# Overview of the calculated band gap, density and mean nearest-neighbour distance of crystals of four elements

The table collects the calculated band gap, density and mean nearest-neighbour distance of 9 crystals of four elements, obtained with PW91 as implemented in VASP. No calculation is required for the mean atomic mass, which is determined by the formula.

| crystal | structure | mean atomic mass (u) | band gap (eV) | density (g/cm³) | mean nearest-neighbour distance (Å) |
|---|---|---|---|---|---|
| Cs2Al2SO3 | R-3m | 49.98 | 3.507 | 4.0 | 2.2531 |
| YAl2InN4 | P-42m | 39.21 | 1.274 | 4.8 | 2.0118 |
| GaInAsP | R3m | 72.61 | 0.000 | 4.8 | 2.5052 |
| ZrSiGe2O8 | Pmmm | 32.71 | 1.152 | 5.2 | 1.9008 |
| SrCaSn2O6 | Fm-3m | 46.11 | 1.200 | 5.6 | 2.2135 |
| Ba2TiSnO6 | P4/mmm | 53.72 | 1.697 | 6.4 | 2.1909 |
| GaInCdO4 | Imma | 51.56 | 1.050 | 6.5 | 2.0860 |
| TaPb2BiO6 | Fm-3m | 90.03 | 0.659 | 9.4 | 2.2321 |
| HfMoPC | P3m1 | 79.36 | 0.000 | 9.5 | 2.3259 |

In most cases, the mean atomic mass is higher where the mean nearest-neighbour distance is larger. One deviation is seen for Cs2Al2SO3 compared with Ba2TiSnO6: the mean nearest-neighbour distance is larger for Cs2Al2SO3 (2.2531 Å) than for Ba2TiSnO6 (2.1909 Å), whereas the mean atomic mass of Cs2Al2SO3 (49.98 u) is lower than that of Ba2TiSnO6 (53.72 u).

The mean nearest-neighbour distance is largest for GaInAsP (2.5052 Å) and smallest for ZrSiGe2O8 (1.9008 Å). Nearly matching mean nearest-neighbour distances (2.2135 Å and 2.2321 Å) are found for SrCaSn2O6 and TaPb2BiO6, yet their mean atomic masses of 46.11 u and 90.03 u are clearly distinct.